The table below lists the bulk modulus and volume per atom of 7 crystals that contain rubidium, which I calculated with MACE-MPA-0 in MACE.

| crystal | structure | bulk modulus (GPa) | volume per atom (Å³) |
|---|---|---|---|
| RbScHf2O6 | P4/mmm | 132.0 | 15.20 |
| RbGaSiO4 | P6_3 | 61.0 | 16.20 |
| RbBiO2 | R-3m | 64.6 | 19.30 |
| RbPt2S3 | R-3m | 29.9 | 25.31 |
| Rb3K3Ag2O2 | P4mm | 13.4 | 32.86 |
| RbCuAgBr4 | P4/nmm | 16.6 | 36.01 |
| RbK3Sn2I12 | P1 | 8.4 | 45.15 |

RbScHf2O6 has the highest bulk modulus in the table, at 132.0 GPa, while the lowest bulk modulus, 8.4 GPa, belongs to RbK3Sn2I12. Looking at the volumes per atom and bulk moduli together, a larger volume per atom is mostly accompanied by a lower bulk modulus. For RbBiO2 and RbGaSiO4, the trend is reversed: RbBiO2 has the larger volume per atom of the two (19.30 Å³ and 16.20 Å³), but the bulk modulus of RbBiO2 (64.6 GPa) is higher than that of RbGaSiO4 (61.0 GPa). I find a mean bulk modulus of 67.8 GPa for the 4 crystals that contain oxygen, and 18.3 GPa for the rest.